The table below lists the estimated Vickers hardness, density and bulk modulus of 16 crystals of space group Imm2. All values were calculated with PET-OMAD-S using UPET.

| crystal | estimated Vickers hardness (GPa) | density (g/cm³) | bulk modulus (GPa) |
|---|---|---|---|
| In3SbAs2 | 3.43 | 5.64 | 48.12 |
| SiGe3Sn2 | 4.34 | 5.14 | 56.35 |
| Ga2In3As4P | 4.38 | 5.33 | 59.16 |
| Al4GaIn2As7 | 4.77 | 4.55 | 61.86 |
| Al3SbAs2 | 5.16 | 3.93 | 60.62 |
| Al2Ga2InP5 | 5.93 | 3.62 | 76.86 |
| Si4Ge4SnC | 6.84 | 4.46 | 84.55 |
| Si7Ge3 | 7.14 | 3.32 | 81.10 |
| Al3AsPN | 7.20 | 3.25 | 100.30 |
| Si9Ge | 7.45 | 2.67 | 85.54 |
| Al2BAs2P | 7.63 | 3.66 | 87.78 |
| In2B3As5 | 7.63 | 5.74 | 88.81 |
| Ga2BAs2P | 8.15 | 5.00 | 86.47 |
| GaIn4N5 | 8.56 | 6.80 | 137.30 |
| Si9C | 9.01 | 2.49 | 99.30 |
| Al4GaIn2N7 | 12.84 | 5.04 | 172.03 |

Of all the crystals listed, Al4GaIn2N7 has the highest bulk modulus, at 172.03 GPa. The lowest bulk modulus belongs to In3SbAs2, at 48.12 GPa. If we compare the estimated Vickers hardness with the bulk modulus, we see a general tendency for a higher estimated Vickers hardness to come with a higher bulk modulus.

The tendency is not without exceptions. Compare Ga2BAs2P with Al3AsPN: the estimated Vickers hardness of Ga2BAs2P, 8.15 GPa, is higher than the 7.20 GPa of Al3AsPN, and yet the bulk modulus of Ga2BAs2P, 86.47 GPa, is lower than that of Al3AsPN, 100.30 GPa. Among the crystals, 3 contain nitrogen. Their mean bulk modulus is 136.54 GPa, against 75.12 GPa for the other crystals.